This record gives calculated mean nearest-neighbour distance, formation energy and minimum direct gap for 6 crystals of space group Fm-3m that contain chlorine. The calculations were run in VASP with LDA.

```
crystal	mean nearest-neighbour distance (Å)	formation energy (eV/atom)	minimum direct gap (eV)
CsTlCl3	2.852	-1.48	1.11
Rb2TeCl6	2.740	-1.48	2.54
Cs2SnCl6	2.682	-1.74	2.32
Rb2SnCl6	2.656	-1.70	2.15
K2SnCl6	2.642	-1.65	2.06
Li6CdCl8	2.519	-1.86	4.00
```

The mean nearest-neighbour distance was largest for CsTlCl3 (2.852 Å) and smallest for Li6CdCl8 (2.519 Å). In most cases, the crystals with the larger mean nearest-neighbour distance also showed the higher formation energy. Cs2SnCl6 and K2SnCl6 went against this trend. Cs2SnCl6 had the larger mean nearest-neighbour distance of the two (2.682 Å against 2.642 Å), yet its formation energy was lower: -1.74 eV/atom against -1.65 eV/atom.